### Calculated elastic constant C44, elastic constant C12, Young's modulus and Poisson's ratio of crystals with the Heusler structure

I ran AM05 calculations in VASP for 6 crystals with the Heusler structure. The table gives the resulting elastic constant C44, elastic constant C12, Young's modulus and Poisson's ratio for each of them.

```
crystal,C44 (GPa),C12 (GPa),Young's modulus (GPa),Poisson's ratio
FeRu2Sn,117,176.9,257.7,0.3109
KAg2Sb,10,39.0,27.3,0.3994
KLi2Sb,11,9.5,37.9,0.2482
FeRu2Pb,93,168.0,208.3,0.3333
LiPd2Si,85,145.4,132.4,0.3613
LiPd2Ge,78,137.0,89.8,0.3942
```

I can sort the table by elastic constant C44 or by Young's modulus and get the same sequence of crystals either way. The highest elastic constant C44 in the table belongs to FeRu2Sn (117 GPa), the lowest to KAg2Sb (10 GPa).